# Computed formation energy and net spin moment per atom for a set of crystals that contain tantalum

We calculated the formation energy and net spin moment per atom of 6 crystals that contain tantalum with PBEsol in VASP 6.6.1. The results are collected in the table below.

```
crystal,structure,formation energy (eV/atom),net moment per atom (μB)
TaFePb2O6,Pmm2,-1.838,0.384
Ta2NbMnO8,Imm2,-2.590,0.336
TaVO4,Pnc2,-2.669,0.333
Ta2CrC3,P-3m1,-0.387,0.286
Ta3AlCo8,R3m,-0.276,0.152
TaNb2Co7Mo3,R3m,-0.162,0.009
```

The highest formation energy in the table belongs to TaNb2Co7Mo3 (-0.162 eV/atom), and the lowest to TaVO4 (-2.669 eV/atom). As a rule of thumb for this table, the higher the formation energy, the smaller the net spin moment per atom. Not every pair of crystals follows it. TaFePb2O6 and TaVO4 do not follow this tendency. TaFePb2O6 has the higher formation energy (-1.838 eV/atom against -2.669 eV/atom), but its net spin moment per atom is larger (0.384 μB against 0.333 μB). The mean formation energy is -2.366 eV/atom for the 3 crystals that contain oxygen and -0.275 eV/atom for the crystals that do not.